### Calculated lattice parameter a and minimum optical phonon frequency of crystals of space group Pm-3m

The following values of lattice parameter a and minimum optical phonon frequency were obtained from PBEsol calculations in the unnamed code for 8 crystals of space group Pm-3m.

\begin{tabular}{lrr}
\hline
crystal & a (Å) & min. optical phonon at Γ (cm⁻¹) \\
\hline
Ti4C3N & 4.269 & 296.16 \\
Co3InN & 3.790 & 163.02 \\
Sc3InN & 4.416 & 153.38 \\
InNi3N & 3.819 & 117.84 \\
Y3InN & 4.761 & 113.97 \\
Ca3InO & 4.821 & 110.40 \\
Sr3InO & 5.144 & 82.01 \\
Ba3InO & 5.417 & 36.61 \\
\hline
\end{tabular}

In most cases, the crystals with a higher minimum optical phonon frequency are those with a smaller lattice parameter a. An exception is found in Ti4C3N and Co3InN: although the minimum optical phonon frequency of Ti4C3N is higher (296.16 cm⁻¹ against 163.02 cm⁻¹), its lattice parameter a is larger than that of Co3InN (4.269 Å against 3.790 Å).